The following table gives calculated values of lattice parameter c and volume per atom for 16 crystals of the WC type. All values were obtained with MACE-MPA-0 in MACE.

```
crystal,c (Å),volume per atom (Å³)
ErY,5.6192,31.436
TmSc,5.3423,27.320
InAu,3.6827,23.232
InAg,4.6235,21.207
ScNb,5.0818,20.377
MgAl,4.8505,19.714
MoSb,3.5209,19.516
InPd,4.1103,18.949
HfCr,4.2486,17.642
MoAs,3.2820,15.975
MoP,3.1422,14.191
CuMo,4.5620,14.051
RhRu,4.3191,13.922
TiC,2.7328,10.693
MnFe,3.9952,10.369
MoN,2.8634,9.922
```

At the extremes of the table are ErY, whose lattice parameter c of 5.6192 Å is the largest lattice parameter c listed, and TiC, whose lattice parameter c of 2.7328 Å is the smallest lattice parameter c. The volume per atom and the lattice parameter c rise together in most cases, though not in every pair of crystals. InAu departs from this tendency. Its volume per atom is larger than that of CuMo (23.232 Å³ against 14.051 Å³), yet its lattice parameter c is smaller (3.6827 Å against 4.5620 Å). A regular increase in the lattice parameter c is seen when a single element is replaced by heavier members of its group: MoN 2.8634 Å, MoP 3.1422 Å, MoAs 3.2820 Å, MoSb 3.5209 Å.